For this table we took 12 crystals that contain phosphorus and ran G0W0@PBE calculations in VASP 6.6.1 to get their band gaps. The structures we used had already been relaxed with PBEsol, a different method from the one used here. The mean atomic mass was simply worked out from each formula and was not part of the calculated results.

```json
[
  {"crystal": "Sr3PN (Pm-3m)", "band gap (eV)": 1.1, "mean atomic mass (u)": 61.57},
  {"crystal": "GaBP2 (R3m)", "band gap (eV)": 1.1, "mean atomic mass (u)": 35.62},
  {"crystal": "Ga3SbP2 (I-4m2)", "band gap (eV)": 1.2, "mean atomic mass (u)": 65.48},
  {"crystal": "AlB2AsP2 (I-4m2)", "band gap (eV)": 1.2, "mean atomic mass (u)": 30.91},
  {"crystal": "GaIn3P4 (Pmm2)", "band gap (eV)": 1.4, "mean atomic mass (u)": 67.26},
  {"crystal": "Al2PN (Pmc2_1)", "band gap (eV)": 1.6, "mean atomic mass (u)": 24.74},
  {"crystal": "AlGa3As2P2 (Pm)", "band gap (eV)": 1.9, "mean atomic mass (u)": 55.99},
  {"crystal": "Al4As3P (Pmm2)", "band gap (eV)": 1.9, "mean atomic mass (u)": 45.46},
  {"crystal": "AlGa2As2P (I-4m2)", "band gap (eV)": 2.0, "mean atomic mass (u)": 57.87},
  {"crystal": "AlInP2 (R3m)", "band gap (eV)": 2.0, "mean atomic mass (u)": 50.94},
  {"crystal": "Ga4InP5 (I-4)", "band gap (eV)": 2.1, "mean atomic mass (u)": 54.86},
  {"crystal": "Al2AsP (Pmn2_1)", "band gap (eV)": 2.4, "mean atomic mass (u)": 39.96}
]
```

The 7 crystals that contain aluminium had a mean band gap of 1.9 eV, compared with 1.4 eV for the others. Between band gap and mean atomic mass we found no clear relation in this table.

Calculations of this sort did not show which of these crystals can be made, and some of them have only ever existed on paper.